Densities in a set of crystals of space group Pm-3n

For this part of the report we calculated the densities of 7 crystals of space group Pm-3n using RPBE in VASP, and the results are collected in the table. Only the mean atomic mass is not a calculated result here. It follows from the formula alone.

| crystal | mean atomic mass (u) | density (g/cm³) |
|---|---|---|
| Re | 186.21 | 20.2 |
| W | 183.84 | 18.4 |
| Ta3Sb | 166.15 | 14.6 |
| Ru | 101.07 | 11.6 |
| Nb | 92.91 | 8.2 |
| V | 50.94 | 6.0 |
| C | 12.01 | 2.7 |

Every crystal sits in the same place whether we order the table by density or by mean atomic mass. The highest density we found belongs to Re, at 20.2 g/cm³. The lowest belongs to C, at 2.7 g/cm³.